The table covers 9 crystals of space group P6_3mc. Each row gives elastic constant C13, maximum zone-centre phonon frequency without LO shift and elastic constant C33 as calculated with PET-OMAD-S+D3(BJ), using UPET 0.3.1.

| crystal | C13 (GPa) | max. phonon at Γ, no LO shift (cm⁻¹) | C33 (GPa) |
|---|---|---|---|
| Zn3TeSe2 | 35 | 245.4 | 120.3 |
| NaCdP | 10 | 286.6 | 33.9 |
| Mg3TeSe2 | 34 | 325.1 | 62.5 |
| MgZnSe2 | 39 | 342.0 | 96.2 |
| Al2SeS | 15 | 479.8 | 45.9 |
| SrNiO3 | 24 | 678.6 | 207.3 |
| TiSiC2 | 129 | 805.6 | 294.0 |
| HfSiC2 | 130 | 848.4 | 272.6 |
| SiSnC2 | 71 | 879.5 | 406.1 |

On the whole, the elastic constant C33 rises with the elastic constant C13: where the elastic constant C13 is higher, the elastic constant C33 tends to be higher too. MgZnSe2 and SrNiO3 go against this: MgZnSe2 has the higher elastic constant C13 (39 GPa against 24 GPa), yet its elastic constant C33 is lower, 96.2 GPa against 207.3 GPa. Another exception comes from HfSiC2 and SiSnC2. The elastic constant C13 of HfSiC2 is higher, at 130 GPa compared with 71 GPa for SiSnC2, but HfSiC2 still shows an elastic constant C33 of 272.6 GPa, which is lower than the 406.1 GPa of SiSnC2. The elastic constant C13 ranges from 10 GPa for NaCdP up to 130 GPa for HfSiC2.